The table below lists the calculated formation energy, band gap and bulk modulus of 6 crystals of space group Cmcm that contain silver. All values were obtained with PBEsol in the unnamed plane-wave code.

| crystal | formation energy (eV/atom) | band gap (eV) | bulk modulus (GPa) |
|---|---|---|---|
| CsAg2I3 | -0.829 | 2.22 | 11 |
| RbAg2I3 | -0.793 | 2.09 | 13 |
| KAg2I3 | -0.769 | 2.03 | 14 |
| AgBF4 | -2.270 | 3.02 | 32 |
| Cu2AgSn | 0.024 | 0.00 | 117 |
| TiAlAg2 | -0.106 | 0.00 | 124 |

The band gap grows steadily along KAg2I3 2.03 eV, RbAg2I3 2.09 eV, CsAg2I3 2.22 eV, in which only one element changes, each time to the next member down its group. There is a broad tendency for the band gap to be smaller in crystals whose formation energy is higher. The 3 crystals that contain iodine have a mean band gap of 2.11 eV, while the others average 1.01 eV.